Computed work function and density of states near the Fermi level of films with (10-10) faces

The table lists work function and density of states near the Fermi level for 10 films with (10-10) faces, all calculated with PBE in SIESTA 5.4.2. Relaxation of the structures had been done with LDA, ahead of the calculations listed here.

```
crystal,crystal structure,film,work function (eV),DOS within 0.2 eV of the Fermi level (states/eV per atom)
ZrTiN2(10-10),R-3m,5.3 Å,3.31,0.533
CuSn(10-10),NiAs type,3.5 Å,4.08,0.476
NbSiC2(10-10),P6_3mc,13.7 Å,3.39,0.395
TiMoN2(10-10),P-3m1,7.3 Å,3.88,0.569
Ba2TiNbS6(10-10),P-3m1,11.5 Å,3.42,0.106
TiO(10-10),P-62m,7.1 Å,3.01,0.699
Sc2VN3(10-10),P-3m1,10.5 Å,2.55,0.383
RbC8(10-10),P6/mmm,17.1 Å,2.54,0.399
TaGeC2(10-10),P6_3mc,11.3 Å,4.52,0.298
NbMnGe(10-10),P-62m,5.5 Å,3.82,0.860
```

Sorting by work function gave no clear order in density of states near the Fermi level.